The table below holds the ionisation energy and band gap of 7 films with (100) faces that contain oxygen, obtained from vdW-DF-cx calculations performed in SIESTA. All structures had been relaxed with PBEsol prior to these calculations.

| crystal | crystal structure | film | ionisation energy (eV) | band gap (eV) |
|---|---|---|---|---|
| NaNiO2(100) | C2/m | 5.0 Å | 6.32 | 0.2 |
| TaPO5(100) | P4/nmm | 9.7 Å | 7.47 | 2.5 |
| MgTaNbO6(100) | P-42_1m | 7.1 Å | 7.78 | 2.7 |
| La2Si3N4O3(100) | P-42_1m | 3.9 Å | 4.43 | 2.8 |
| NbAlO4(100) | C2/m | 11.6 Å | 7.66 | 3.3 |
| ZrO2(100) | Pca2_1 | 7.9 Å | 7.13 | 3.6 |
| HfO2(100) | P4_2/nmc | 7.1 Å | 5.73 | 3.7 |

MgTaNbO6(100) has the highest ionisation energy in the table at 7.78 eV, while La2Si3N4O3(100) has the lowest at 4.43 eV. Across these crystals, the band gap does not follow the ionisation energy in any evident way.